For 14 crystals that contain ruthenium, the density, maximum atomic spin moment and mean nearest-neighbour distance given below were calculated with PBEsol using Quantum ESPRESSO. The mean atomic mass was obtained from the chemical formula rather than from the calculations.

```
crystal	structure	density (g/cm³)	max. spin moment of an atom (μB)	mean nearest-neighbour distance (Å)	mean atomic mass (u)
YIn2Ru3	P6/mmm	9.176	0.562	2.760	103.6
Rh3Ru5	Im-3m	12.230	0.496	2.618	101.8
TaCoNiRu	Pmmm	13.128	0.677	2.607	99.9
AlRu3	Fm-3m	10.091	0.845	2.603	82.5
RuGe2	I4/mmm	9.262	0.222	2.641	82.1
CoRu	WC type	11.184	1.006	2.516	80.0
CoRu	Cmmm	10.716	1.729	2.512	80.0
BaRu2PbO6	P4_2/mcm	8.608	0.809	2.116	64.3
TiRu2BiO6	R3	8.000	0.365	2.005	55.5
Nb3Ru3CN5	P4mm	9.102	0.104	2.119	55.3
Sr2RuSnO6	P4/mbm	6.521	0.675	2.115	49.1
Sr2RuSnO6	P4/mcc	6.464	1.064	2.108	49.1
KLaRu2O6	P4/mmm	6.636	0.166	2.090	47.6
Sr2ZrRuO6	I4/m	6.018	1.065	2.109	46.4
```

No clear link between maximum atomic spin moment and mean atomic mass can be seen in these values. Averaged over the 3 crystals that contain cobalt, the maximum atomic spin moment is 1.137 μB. For the remaining crystals the mean is 0.579 μB.